## Effective hole mass and band gap calculated for single layers that contain tellurium

What follows is a table of 7 single layers that contain tellurium. The effective hole mass and band gap given for each were calculated in GPAW 26.7.0 with local orbitals with PBEsol. A word on the structures: they were relaxed with r2SCAN before the calculations reported here.

\begin{tabular}{lrr}
\hline
crystal & hole mass (mₑ) & band gap (eV) \\
\hline
ScGeBiTe4 & 0.5 & 0.904 \\
Sc3BiTe3Se3 & 0.3 & 1.095 \\
ScBi2SbTe6 & 1.0 & 0.961 \\
Bi2Te3 & 0.9 & 1.039 \\
BiAs3Te3Se3 & 0.4 & 0.488 \\
BiSb3Te3Se3 & 0.6 & 0.534 \\
GaBi2SbTe6 & 0.4 & 0.386 \\
\hline
\end{tabular}

The band gap spans a range from 0.386 eV for GaBi2SbTe6 up to 1.095 eV for Sc3BiTe3Se3. The effective hole mass and the band gap do not appear to be related in any clear way for these crystals. Taking the 3 crystals that contain scandium on their own, we find a mean band gap of 0.987 eV. For the remaining crystals the mean is 0.612 eV.